Crystals that contain germanium: bulk modulus and volume per atom

Below are 16 crystals that contain germanium. For each, the bulk modulus and volume per atom are given. The values come from MACE-MPA-0 calculations in MACE.

| crystal | structure | bulk modulus (GPa) | volume per atom (Å³) |
|---|---|---|---|
| Ge7Sn5 | C2 | 39.3 | 25.7 |
| Ge3Sn5 | P-43m | 41.5 | 30.4 |
| Mg8Si2GeSn | I4/mmm | 50.9 | 22.6 |
| LuGaGe | P-6m2 | 75.1 | 19.6 |
| Si14GeC | P-42m | 75.1 | 19.1 |
| ScVSi2Ge2 | Amm2 | 100.6 | 15.7 |
| GeSn4C3 | P-43m | 101.8 | 19.2 |
| Si6Ge2SnC3 | Cm | 110.5 | 16.4 |
| Mn2FeGe | F-43m | 137.8 | 11.8 |
| Mn3Co2IrGe6 | Cmmm | 140.8 | 15.0 |
| NiRuSiGe | Pm | 157.4 | 13.7 |
| Co3PtSiGe3 | Pm | 159.8 | 13.7 |
| NbReSi2Ge2 | Cm | 174.4 | 14.5 |
| CoGe | CsCl type | 182.8 | 11.9 |
| WMoSi2Ge2 | P4mm | 203.2 | 14.4 |
| SiGeO4 | P-42_1m | 243.8 | 8.9 |

Ge3Sn5 has the largest volume per atom in the table, 30.4 Å³. SiGeO4 has the smallest volume per atom, 8.9 Å³. In most cases a higher bulk modulus goes with a smaller volume per atom. This is a tendency, not a law. Not every pair fits. For NbReSi2Ge2 the bulk modulus is 174.4 GPa and the volume per atom is 14.5 Å³. For Mn2FeGe they are 137.8 GPa and 11.8 Å³. The volume per atom of NbReSi2Ge2 is larger, although its bulk modulus is higher. Crystals that contain tin: 5 entries, mean volume per atom 22.9 Å³. All others: mean volume per atom 14.4 Å³.